Listed are 9 films with (10-10) faces with their minimum direct gap, ionisation energy and electron affinity, as calculated with PBEsol+D3(BJ) in GPAW 26.7.0. The crystal structures were relaxed beforehand with PBEsol.

```
crystal                crystal structure                     film  minimum direct gap (eV)  ionisation energy (eV)  electron affinity (eV)
Ga3Sb2As(10-10)                        –  11 Å, As at the surface                     0.64                     4.8                    4.11
GaSb(10-10)                     wurtzite                    7.5 Å                     0.72                     4.5                    3.91
MgO(10-10)                      wurtzite                   11.4 Å                     2.95                     5.5                    2.72
ZnBe3Cd2Te3Se3(10-10)               P31m                   12.2 Å                     1.76                     5.5                    3.71
Ga3Sb2P(10-10)                         –   11 Å, P at the surface                     0.43                     4.9                    4.48
GaInO3(10-10)                   P6_3/mmc                   11.5 Å                     1.09                     6.1                    5.10
GaN(10-10)                      wurtzite                    8.3 Å                     1.76                     5.8                    4.04
SiC(10-10)                        P6_3mc         10.7 Å, H-capped                     2.53                     4.9                    2.35
AlAs(10-10)                     wurtzite                   10.4 Å                     1.65                     5.3                    3.77
```

The electron affinity is largest for GaInO3(10-10), at 5.10 eV, and smallest for SiC(10-10), at 2.35 eV. Crystals with a larger minimum direct gap mostly have a smaller electron affinity.

Against this tendency, GaInO3(10-10) has a larger minimum direct gap than Ga3Sb2As(10-10) (1.09 eV against 0.64 eV) and still a larger electron affinity (5.10 eV against 4.11 eV). Of the crystals listed, 5 contain gallium. Their mean electron affinity is 4.33 eV, compared with 3.14 eV for the others.